This data set lists the formation energy, static permittivity and electronic permittivity of 15 crystals that contain oxygen, all calculated with PBEsol in VASP 6.6.1.

```
crystal	structure	formation energy (eV/atom)	static relative permittivity	electronic relative permittivity
CaAlSnBO6	R3	-2.459	13.75	3.44
Mg5ZnO6	C2/m	-2.587	11.78	3.44
Mg3ZnO4	R-3m	-2.465	12.84	3.57
Ba2WMoO8	I-4	-2.669	9.71	3.63
NaYSO	Pmm2	-2.085	7.23	3.81
Mg4ZnCdO6	P-3m1	-2.267	14.10	3.96
AlGa3O6	R3	-2.251	13.78	4.06
HfGeO4	P2/c	-2.620	13.69	4.20
MgSc4ZnO8	F-43m	-3.192	15.92	4.28
Lu2ScAlO6	R3	-3.408	16.69	4.35
NbInO4	P2/c	-2.354	20.41	5.30
WSO6	P4mm	-1.391	69.80	5.36
ScAlCu2O4	C2/m	-2.247	12.01	5.98
Y2Ti2O7	Fd-3m	-3.468	339.90	6.01
Na2NbBiO6	R3	-1.882	66.11	6.41
```

The static permittivity ranges from 7.23 for NaYSO up to 339.90 for Y2Ti2O7. Looking at the electronic permittivity and the static permittivity side by side, the two tend to increase together: a higher electronic permittivity mostly comes with a higher static permittivity. An example that runs the other way is ScAlCu2O4, whose electronic permittivity of 5.98 is higher than the 3.96 of Mg4ZnCdO6, while its static permittivity, 12.01, is lower than the 14.10 found for Mg4ZnCdO6. The same kind of departure appears when NaYSO is compared with CaAlSnBO6. The electronic permittivity of NaYSO is higher, at 3.81 versus 3.44, while its static permittivity is lower, at 7.23 versus 13.75. ScAlCu2O4 and Y2Ti2O7 have nearly the same electronic permittivity, 5.98 and 6.01, but clearly different static permittivities, 12.01 and 339.90.